For 7 crystals that contain tin, we calculated the effective electron mass, density, mean nearest-neighbour distance and effective hole mass. The calculations used PBE and were carried out in CP2K.

```
crystal,electron mass (mₑ),density (g/cm³),mean nearest-neighbour distance (Å),hole mass (mₑ)
Ga4SnO8 (C2/m),0.2,5.508,1.919,2.91
Si2SnCO8 (P3),0.8,2.861,1.553,2.29
SnSiO4 (P-3m1),0.4,2.592,1.742,2.16
GeSnF4 (C222_1),0.8,4.025,2.054,1.72
CdSn5O6 (Cm),0.6,5.836,2.244,1.44
CaHf2SnO6 (Amm2),0.8,7.356,2.114,0.71
SiSn3C4 (P-43m),1.1,6.010,2.041,0.51
```

The mean nearest-neighbour distance and the density mostly move together. A larger mean nearest-neighbour distance usually comes with a higher density. SnSiO4 and Si2SnCO8 break the pattern. The mean nearest-neighbour distance of SnSiO4, 1.742 Å, is larger than the 1.553 Å of Si2SnCO8. Even so, its density is lower: 2.592 g/cm³ against 2.861 g/cm³.

The mean nearest-neighbour distance spans a range from 1.553 Å for Si2SnCO8 to 2.244 Å for CdSn5O6. GeSnF4 and SiSn3C4 have nearly the same mean nearest-neighbour distance, 2.054 Å and 2.041 Å. Their density differs clearly, 4.025 g/cm³ against 6.010 g/cm³.